## Point defects in crystals that contain tantalum: distance to the site's neighbours and change in volume per atom

The table lists distance to the site's neighbours and change in volume per atom for 10 point defects in crystals that contain tantalum. All values were calculated with PBEsol in VASP.

| crystal | crystal structure | defect | mean distance to neighbours (Å) | change in volume (%) |
|---|---|---|---|---|
| ScTaO4 | Cmmm | P-doped, −3% biaxial strain in the (100) plane, cell of 24 atoms | 2.184 | -1.149 |
| ZrTi2TaSi8 | Pmm2 | 6.25% Sb | 2.674 | 3.221 |
| TaRuSb | half-Heusler | W-doped, cell of 24 atoms | 2.618 | -0.380 |
| TaNb4N5 | P-6m2 | 8.33% Bi | 2.423 | 2.609 |
| TaC | WC type | O-doped, cell of 36 atoms | 2.303 | -0.230 |
| TaNb2Al12Mo | Pmmm | 4.17% Ge | 2.820 | -0.059 |
| TaVO5 | Pnma | Mo-doped, cell of 28 atoms | 1.920 | -1.151 |
| TiTa4VC4 | C2/m | 12.5% Mo | 2.094 | -0.941 |
| TaVP2 | C2 | 11.1% Fe | 2.409 | -0.297 |
| BaTaS3 | P6_3/mmc | 25% Nb | 2.483 | -0.027 |

The distance to the site's neighbours is largest for TaNb2Al12Mo with 4.17% Ge (2.820 Å) and smallest for Mo-doped TaVO5 (1.920 Å). Where the change in volume per atom is larger, the distance to the site's neighbours is mostly larger too.

Compare TaNb4N5 with 8.33% Bi and W-doped TaRuSb. For TaNb4N5 with 8.33% Bi, the change in volume per atom is 2.609 %, for W-doped TaRuSb it is -0.380 %. So the change in volume per atom of TaNb4N5 with 8.33% Bi is larger. But the distance to the site's neighbours of TaNb4N5 with 8.33% Bi, 2.423 Å, is smaller than that of W-doped TaRuSb, 2.618 Å. The crystals that contain vanadium number 3. Their distance to the site's neighbours is 2.141 Å on average, against 2.501 Å for the others.